## Crystals of four elements: computed shear modulus, density, bulk modulus and mean nearest-neighbour distance

Listed are 17 crystals of four elements with their shear modulus, density, bulk modulus and mean nearest-neighbour distance, all calculated with PET-MAD-S 1.6 as implemented in UPET.

| crystal | structure | shear modulus (GPa) | density (g/cm³) | bulk modulus (GPa) | mean nearest-neighbour distance (Å) |
|---|---|---|---|---|---|
| Si4GeSnN8 | R3m | 209 | 5.303 | 260.29 | 1.86 |
| Si8GeSnC10 | Pm | 159 | 4.020 | 198.35 | 1.90 |
| Ta3Nb3CN2 | P3 | 102 | 11.722 | 227.24 | 2.16 |
| RbWN2F | P4/mmm | 114 | 7.745 | 151.20 | 2.18 |
| ZrHf2Ti2N5 | R3m | 139 | 9.347 | 232.84 | 2.20 |
| Al5B2As5P2 | R3m | 52 | 3.583 | 83.03 | 2.27 |
| HfTi3P3C | R3m | 94 | 6.066 | 161.99 | 2.41 |
| Zn3Hg2Se2S3 | R3m | 23 | 6.070 | 60.38 | 2.41 |
| TiAg4Se2S2 | Fmm2 | 12 | 5.502 | 44.59 | 2.46 |
| Nb4P4SeS3 | C2 | 67 | 5.600 | 131.38 | 2.48 |
| Ti2TaNbSi8 | Pm | 96 | 5.720 | 141.02 | 2.49 |
| Ti2VWSi8 | C222 | 134 | 5.777 | 160.41 | 2.50 |
| Zn3Hg3TeSe5 | P31m | 18 | 6.758 | 50.03 | 2.53 |
| BaPd2TeC | P4mm | 24 | 7.617 | 64.28 | 2.54 |
| MgSc4ZnSe8 | F-43m | 28 | 4.393 | 61.94 | 2.57 |
| Pd2Sb2TeSe | P2_1 | 30 | 7.977 | 75.55 | 2.68 |
| BaPd2SbP | P4mm | 24 | 7.120 | 54.89 | 2.70 |

The mean nearest-neighbour distance ranges from 1.86 Å for Si4GeSnN8 to 2.70 Å for BaPd2SbP. Crystals with a higher bulk modulus mostly have a smaller mean nearest-neighbour distance, though not without exception. Pd2Sb2TeSe and TiAg4Se2S2 go against this tendency: Pd2Sb2TeSe has the higher bulk modulus (75.55 GPa against 44.59 GPa), yet its mean nearest-neighbour distance is larger (2.68 Å against 2.46 Å). The same deviation occurs for Ti2VWSi8 and Zn3Hg2Se2S3. With a bulk modulus of 160.41 GPa against 60.38 GPa, Ti2VWSi8 has the higher bulk modulus, while its mean nearest-neighbour distance (2.50 Å) is larger than that of Zn3Hg2Se2S3 (2.41 Å).